**Minimum direct gaps of crystals of space group R3m that contain phosphorus**

The table below lists the minimum direct gaps of 6 crystals of space group R3m that contain phosphorus, calculated with PBE0 in the unnamed plane-wave code. The calculations start from structures that had been relaxed beforehand with PBE. The mean atomic mass follows from the formula, so it is not a calculated result.

\begin{tabular}{lrr}
\hline
crystal & mean atomic mass (u) & minimum direct gap (eV) \\
\hline
Al2Ga3P5 & 41.8 & 3.3 \\
AlInP2 & 50.9 & 2.9 \\
Ga5As2P3 & 59.1 & 2.4 \\
Ga4As3P & 66.8 & 1.9 \\
Ga4SbAsP2 & 67.2 & 0.8 \\
Ga2In2Sb3P & 95.7 & 0.5 \\
\hline
\end{tabular}

Without exception, the crystal that stands first by minimum direct gap stands last by mean atomic mass, and so on through the whole table. Al2Ga3P5 shows the largest minimum direct gap in the table (3.3 eV), while the smallest belongs to Ga2In2Sb3P (0.5 eV).